# Calculated density and mean nearest-neighbour distance for crystals of two elements

For 13 crystals of two elements, the table gives the density and mean nearest-neighbour distance. These values come from calculations with vdW-DF3-opt1, carried out in Quantum ESPRESSO.

| crystal | structure | density (g/cm³) | mean nearest-neighbour distance (Å) |
|---|---|---|---|
| NiW | Pmma | 15.5 | 2.5889 |
| WGe2 | I4/mmm | 12.2 | 2.6710 |
| TiTa | WC type | 10.9 | 2.8931 |
| TaV2 | cubic Laves | 10.7 | 2.6381 |
| AlAg7 | Fm-3m | 9.7 | 2.8711 |
| InNi | CsCl type | 9.7 | 2.6815 |
| CdSe | P3_221 | 6.5 | 2.6281 |
| AlNi | P2_13 | 5.9 | 2.3982 |
| ZnSe | P6_222 | 5.9 | 2.4822 |
| ZnSe | wurtzite | 5.4 | 2.4338 |
| Cu2Se | Pn-3m | 5.0 | 2.2295 |
| SiSe2 | rutile | 4.9 | 2.4135 |
| SiGe | wurtzite | 3.9 | 2.3940 |

The mean nearest-neighbour distance and the density tend to move together. A larger mean nearest-neighbour distance usually comes with a higher density, but not in every case. AlAg7 does not fit this tendency: its mean nearest-neighbour distance is larger than that of NiW (2.8711 Å against 2.5889 Å), yet its density is lower (9.7 g/cm³ against 15.5 g/cm³). The largest mean nearest-neighbour distance in the table belongs to TiTa, at 2.8931 Å, and the smallest to Cu2Se, at 2.2295 Å.